For this report I calculated the lattice parameter c, mean nearest-neighbour distance and lattice parameter b of 9 crystals of space group Pmn2_1 that contain silicon with WC, using SIESTA, and the results are collected in the table.

```
crystal     c (Å)  mean nearest-neighbour distance (Å)  b (Å)
ScVSi2     5.0323                               2.4782  6.700
HfNiSi2    5.1259                               2.4457  5.637
Si3Sn      5.7309                               2.4149  8.122
CoNiSi2    5.7586                               2.2688  5.204
NiPtSi2    5.7992                               2.3535  5.371
CoPtSi2    5.8994                               2.3271  5.278
PdPtSi2    6.0191                               2.4387  5.588
PdPtSiGe   6.0882                               2.4651  5.735
V2CoRuSi2  6.9649                               2.3659  5.978
```

Of all the crystals in the table, V2CoRuSi2 has the largest lattice parameter c (6.9649 Å) and ScVSi2 the smallest (5.0323 Å). The mean nearest-neighbour distance and the lattice parameter c do not seem to be related in any clear way here. If I only take the 3 crystals that contain cobalt, the mean lattice parameter c is 6.2076 Å. The other crystals give a mean of 5.6326 Å.